### Computed lattice parameter c and band gap of crystals of space group C2/m that contain oxygen

The table lists 8 crystals of space group C2/m that contain oxygen. For each one it gives the lattice parameter c and band gap. All values were calculated with SCAN in VASP.

| crystal | c (Å) | band gap (eV) |
|---|---|---|
| ZnSnO3 | 6.7692 | 1.94 |
| Ba2TaBiO6 | 6.1019 | 2.76 |
| Sr2TaBiO6 | 5.9733 | 2.62 |
| Mg4HfSiO8 | 5.9475 | 3.99 |
| TiO | 5.8386 | 0.00 |
| Ca2TaBiO6 | 5.7681 | 2.60 |
| WMoO6 | 5.2048 | 0.60 |
| LiCrO2 | 5.0751 | 2.77 |

Knowing the band gap of a crystal in this table tells you little about its lattice parameter c.